## Results for point defects in crystals that contain magnesium: maximum atomic spin moment and gap between filled and empty levels

The following table holds 8 point defects in crystals that contain magnesium together with their maximum atomic spin moment and gap between filled and empty levels, all calculated by me with r2SCAN in VASP.

| crystal | crystal structure | defect | max. spin moment of an atom (μB) | gap between filled and empty levels (eV) |
|---|---|---|---|---|
| MgZn2O3 | P6_3mc | Mg vacancy, cell of 47 atoms | 0.41 | 0.00 |
| Mg2ZnSe2S | I-4m2 | 11.1% As | 0.30 | 0.38 |
| Mg2TiGeO6 | R3 | Mg vacancy (site 2 of 2), cell of 39 atoms | 0.32 | 0.00 |
| MgZn4S5 | R3m | 6.67% P | 0.32 | 0.48 |
| Mg2SeS | P-4m2 | Sb-doped, cell of 32 atoms | 0.29 | 0.00 |
| NaMgAs | P4/nmm | As interstitial, cell of 49 atoms | 0.16 | 0.45 |
| Mg6NiO8 | Fm-3m | Li interstitial, cell of 61 atoms | 0.83 | 0.61 |
| MgO | rock salt | far pair of N dopants, cell of 32 atoms | 0.51 | 0.00 |

The gap between filled and empty levels and the maximum atomic spin moment do not appear to be related in any clear way here.